### Table of minimum direct gaps for crystals of three elements

I calculated minimum direct gaps for 19 crystals of three elements with LAK, using VASP 6.6.1. The results are collected in the table below. The geometries had been relaxed with rev-vdW-DF2 before I ran these calculations. The column with the mean atomic mass comes from the formulas, not from the calculations.

| crystal | minimum direct gap (eV) | mean atomic mass (u) |
|---|---|---|
| AlB2N3 (C2/m) | 3.8 | 15.10 |
| B2SeC (R3m) | 3.6 | 28.15 |
| ScBN2 (P3m1) | 2.9 | 20.95 |
| Sn2OF2 (C2/m) | 2.9 | 58.28 |
| WMoO6 (Pm) | 2.8 | 46.97 |
| GeSnO2 (P4mm) | 2.4 | 55.83 |
| LiAlO2 (P4mm) | 2.2 | 16.48 |
| CdPbO2 (P4/nmm) | 2.1 | 87.90 |
| PdPtS4 (P2_1/c) | 1.3 | 71.62 |
| ZnPtO2 (P4/nmm) | 1.3 | 73.11 |
| HfPtSe4 (P-3m1) | 1.2 | 114.91 |
| Ge3SnSe4 (Pm) | 1.2 | 81.56 |
| Sc4GeTe7 (P-3m1) | 1.1 | 95.47 |
| SrSn3O4 (Cm) | 1.1 | 63.47 |
| ScBN2 (Pmm2) | 1.0 | 20.95 |
| W3MoTe8 (P-6m2) | 1.0 | 139.02 |
| Sc2Ge2Te5 (P-3m1) | 0.6 | 97.02 |
| ZnPbSe2 (P-6m2) | 0.5 | 107.63 |
| SnSb2Te4 (R-3m) | 0.2 | 124.66 |

The largest value of minimum direct gap in this set, 3.8 eV, is that of AlB2N3. The smallest, 0.2 eV, is that of SnSb2Te4. Crystals with a higher mean atomic mass mostly have a smaller minimum direct gap. An exception is CdPbO2: its mean atomic mass (87.90 u) is higher than that of ScBN2 (Pmm2) (20.95 u), yet its minimum direct gap (2.1 eV) is larger than that of ScBN2 (Pmm2) (1.0 eV). The 4 crystals that contain boron have a mean minimum direct gap of 2.8 eV. The others have a mean of 1.5 eV.